This page collects the layer spacing and minimum direct gap of 9 sheets that contain selenium, as calculated with PBE+D3(BJ) in GPAW 26.7.0.

```
crystal                             form  layer spacing (Å)  minimum direct gap (eV)
SnSeS                 parallel, S over S               5.92                      1.2
GeSn3Se8                        2 layers               5.97                      0.4
ZrSeS            turned 180°, Se over Zr               5.99                      1.2
Zr2Se3S                         2 layers               6.00                      0.4
PtSeS                parallel, S over Se               6.07                      1.0
WSeS                  parallel, S over W               6.21                      1.3
GaSe             turned 180°, Se over Ga               8.01                      1.6
GaInSe2    turned 180°, Se over a hollow               8.12                      1.1
BiSbTe2Se           parallel, Te over Sb              10.19                      0.6
```

BiSbTe2Se has the largest layer spacing in the table, at 10.19 Å, while SnSeS has the smallest layer spacing, at 5.92 Å. Knowing the layer spacing of a crystal in this table tells one little about its minimum direct gap. The layer spacing of ZrSeS and of Zr2Se3S is nearly identical, at 5.99 Å and 6.00 Å, yet the minimum direct gap is 1.2 eV for ZrSeS and 0.4 eV for Zr2Se3S.